### Outward shift of the neighbours, maximum shift of a host atom and gap between filled and empty levels across point defects in crystals that contain carbon

Here we turn to 20 point defects in crystals that contain carbon. Their outward shift of the neighbours, maximum shift of a host atom and gap between filled and empty levels, as calculated with PBEsol in GPAW, are listed in the table that follows.

```json
[
  {"crystal": "Si8Ge7C", "crystal structure": "C2", "defect": "Si vacancy (site 4 of 4), cell of 31 atoms", "mean outward shift of neighbours (Å)": 0.30, "max. shift of a host atom (Å)": 0.58, "gap between filled and empty levels (eV)": 0.00},
  {"crystal": "Si4SnC5", "crystal structure": "P3m1", "defect": "Si-on-C antisite (site 2 of 5), cell of 40 atoms", "mean outward shift of neighbours (Å)": 0.22, "max. shift of a host atom (Å)": 0.29, "gap between filled and empty levels (eV)": 0.22},
  {"crystal": "Na2MgC2O6", "crystal structure": "R-3", "defect": "Mg vacancy, cell of 43 atoms", "mean outward shift of neighbours (Å)": 0.22, "max. shift of a host atom (Å)": 0.25, "gap between filled and empty levels (eV)": 0.00},
  {"crystal": "SiGe3C4", "crystal structure": "Cm", "defect": "Ge-on-C antisite (site 2 of 4), cell of 32 atoms", "mean outward shift of neighbours (Å)": 0.22, "max. shift of a host atom (Å)": 0.31, "gap between filled and empty levels (eV)": 0.95},
  {"crystal": "Si15C", "crystal structure": "Amm2", "defect": "Si vacancy (site 5 of 11), cell of 31 atoms", "mean outward shift of neighbours (Å)": 0.14, "max. shift of a host atom (Å)": 0.48, "gap between filled and empty levels (eV)": 0.00},
  {"crystal": "SiGeSn2C4", "crystal structure": "P-4m2", "defect": "Ge-on-Si antisite, cell of 32 atoms", "mean outward shift of neighbours (Å)": 0.07, "max. shift of a host atom (Å)": 0.08, "gap between filled and empty levels (eV)": 1.19},
  {"crystal": "Si5GeSnC5", "crystal structure": "Cm", "defect": "Ge-on-Si antisite (next to 3 C and 1 Ge), cell of 36 atoms", "mean outward shift of neighbours (Å)": 0.07, "max. shift of a host atom (Å)": 0.08, "gap between filled and empty levels (eV)": 0.02},
  {"crystal": "B4C", "crystal structure": "R-3m", "defect": "B vacancy (next to 5 B and 1 C), cell of 29 atoms", "mean outward shift of neighbours (Å)": 0.06, "max. shift of a host atom (Å)": 0.18, "gap between filled and empty levels (eV)": 0.00},
  {"crystal": "Si5SnC6", "crystal structure": "Cm", "defect": "C vacancy (site 5 of 6), cell of 23 atoms", "mean outward shift of neighbours (Å)": 0.05, "max. shift of a host atom (Å)": 0.07, "gap between filled and empty levels (eV)": 0.00},
  {"crystal": "Si2PbC3", "crystal structure": "P6_3mc", "defect": "C vacancy (next to 4 Si), cell of 35 atoms", "mean outward shift of neighbours (Å)": 0.01, "max. shift of a host atom (Å)": 0.24, "gap between filled and empty levels (eV)": 0.00},
  {"crystal": "Al4C3", "crystal structure": "R-3m", "defect": "C vacancy (6-fold site), cell of 27 atoms", "mean outward shift of neighbours (Å)": 0.01, "max. shift of a host atom (Å)": 0.04, "gap between filled and empty levels (eV)": 0.00},
  {"crystal": "SiSnC2", "crystal structure": "P3m1", "defect": "C vacancy (site 5 of 6), cell of 35 atoms", "mean outward shift of neighbours (Å)": -0.01, "max. shift of a host atom (Å)": 0.43, "gap between filled and empty levels (eV)": 0.00},
  {"crystal": "HfSiC2", "crystal structure": "R3m", "defect": "Hf vacancy, cell of 27 atoms", "mean outward shift of neighbours (Å)": -0.04, "max. shift of a host atom (Å)": 0.21, "gap between filled and empty levels (eV)": 0.00},
  {"crystal": "Mg3TeC", "crystal structure": "Pm-3m", "defect": "Te vacancy, cell of 39 atoms", "mean outward shift of neighbours (Å)": -0.05, "max. shift of a host atom (Å)": 0.05, "gap between filled and empty levels (eV)": 0.02},
  {"crystal": "SnC", "crystal structure": "P6_3mc", "defect": "C vacancy (site 2 of 3), cell of 35 atoms", "mean outward shift of neighbours (Å)": -0.10, "max. shift of a host atom (Å)": 0.10, "gap between filled and empty levels (eV)": 0.00},
  {"crystal": "GeC", "crystal structure": "–", "defect": "C vacancy, sheet, cell of 31 atoms", "mean outward shift of neighbours (Å)": -0.14, "max. shift of a host atom (Å)": 0.78, "gap between filled and empty levels (eV)": 0.47},
  {"crystal": "Si5C3", "crystal structure": "P-43m", "defect": "Si vacancy (next to 4 Si), cell of 31 atoms", "mean outward shift of neighbours (Å)": -0.14, "max. shift of a host atom (Å)": 0.14, "gap between filled and empty levels (eV)": 0.00},
  {"crystal": "SiC", "crystal structure": "wurtzite", "defect": "C-on-Si antisite, cell of 36 atoms", "mean outward shift of neighbours (Å)": -0.22, "max. shift of a host atom (Å)": 0.22, "gap between filled and empty levels (eV)": 2.12},
  {"crystal": "Si2SnC3", "crystal structure": "P3m1", "defect": "C-on-Si antisite (site 2 of 2), cell of 54 atoms", "mean outward shift of neighbours (Å)": -0.22, "max. shift of a host atom (Å)": 0.22, "gap between filled and empty levels (eV)": 0.61},
  {"crystal": "TiSiC2", "crystal structure": "P3m1", "defect": "C-on-Si antisite, cell of 36 atoms", "mean outward shift of neighbours (Å)": -0.24, "max. shift of a host atom (Å)": 0.28, "gap between filled and empty levels (eV)": 0.85}
]
```

The gap between filled and empty levels does not appear to follow the outward shift of the neighbours in any clear way across this table. In the table, the Si vacancy in Si8Ge7C has the largest outward shift of the neighbours and the C-on-Si antisite in TiSiC2 the smallest, with values of 0.30 Å and -0.24 Å respectively.